For 14 crystals of space group R3m that contain oxygen I calculated the minimum direct gaps with r2SCAN, running the calculations in VASP 6.6.1. The table lists the results. I took the crystal structures as relaxed with PBEsol and did not relax them again. The column with the mean atomic mass comes from the formulas, not from the calculations.

\begin{tabular}{lrr}
\hline
crystal & minimum direct gap (eV) & mean atomic mass (u) \\
\hline
SrHfO2 & 0.767 & 75 \\
YAgSeO & 0.839 & 73 \\
TiSnPb2O6 & 3.131 & 68 \\
ScBiO3 & 3.831 & 60 \\
ZnCdO2 & 0.347 & 52 \\
CsLiTaNbO6 & 3.159 & 51 \\
Zn4CdO5 & 0.514 & 45 \\
K2TaNbO6 & 2.423 & 45 \\
Zn3Ga2O6 & 1.485 & 39 \\
AlInO3 & 3.115 & 38 \\
CaZn3O4 & 1.476 & 38 \\
Ca2SeSO2 & 0.333 & 37 \\
CaZnO2 & 2.091 & 34 \\
MgGa2O4 & 3.247 & 33 \\
\hline
\end{tabular}

Of all the crystals here, ScBiO3 has the largest minimum direct gap (3.831 eV) and Ca2SeSO2 the smallest minimum direct gap (0.333 eV). The mean atomic mass and the minimum direct gap appear unrelated in this set of crystals. For the 5 crystals that contain zinc, the minimum direct gap averages 1.183 eV, against 2.316 eV for the remaining ones.